# Table of band gaps for crystals that contain oxygen

The table below gives the band gaps of 13 crystals that contain oxygen, calculated with WC in FLEUR. Before these calculations, the crystal structures were relaxed with PBEsol. Unlike the other values, the mean atomic mass is fixed by the formula and was not calculated.

| crystal | structure | band gap (eV) | mean atomic mass (u) |
|---|---|---|---|
| PtTeO | P3m1 | 0.0 | 112.9 |
| IrO2 | fluorite | 0.0 | 74.7 |
| HfO2 | P2_1/c | 4.0 | 70.2 |
| LuNbO4 | P2/c | 3.4 | 55.3 |
| KRu2BiO6 | P4/mmm | 0.0 | 54.6 |
| Lu2ScAlO6 | P4/mmm | 2.6 | 51.8 |
| Li2WPbO6 | P4/m | 0.2 | 50.1 |
| BaTiO3 | P4mm | 1.8 | 46.6 |
| SrCaScReO6 | F-43m | 0.0 | 45.5 |
| AlInCO | P3m1 | 0.0 | 42.5 |
| Li2ZrWO6 | P4/m | 2.1 | 38.5 |
| TiNbO4 | P4/mmm | 0.0 | 34.1 |
| CaTiO3 | Amm2 | 2.3 | 27.2 |

In this table the mean atomic mass and the band gap show no clear relation.

As is usual for WC, the band gaps given here are likely to be smaller than those measured. Calculations of this kind do not show whether all of these crystals can be made, and some of them exist only on paper.